Listed below are 6 crystals of three elements with their elastic constant C12, Young's modulus, mean nearest-neighbour distance and elastic constant C44, all calculated with WC using SIESTA 5.4.2.

```
crystal      structure  C12 (GPa)  Young's modulus (GPa)  mean nearest-neighbour distance (Å)  C44 (GPa)
RbYS2             R-3m      24.87                   72.3                               2.8833       28.1
HfRuTe    half-Heusler     107.12                  161.4                               2.7118       57.1
MgZn2Se3         I-4m2      30.59                   52.3                               2.4885       25.1
Li2HfF6          P-31m      29.93                   98.9                               2.0094       49.9
HfVF6            Fm-3m       8.78                   78.4                               1.9991        6.1
LaCuO2        P6_3/mmc      74.36                   77.9                               1.9602       11.4
```

The values of mean nearest-neighbour distance span from 2.8833 Å for RbYS2 down to 1.9602 Å for LaCuO2. The mean nearest-neighbour distance and the elastic constant C44 tend to rise together across the table. RbYS2 and HfRuTe are one exception to this tendency: RbYS2 has the larger mean nearest-neighbour distance (2.8833 Å against 2.7118 Å), yet its elastic constant C44 is lower (28.1 GPa against 57.1 GPa). Li2HfF6 and HfVF6 have nearly the same mean nearest-neighbour distance (2.0094 Å and 1.9991 Å) but clearly different elastic constants C44 (49.9 GPa and 6.1 GPa).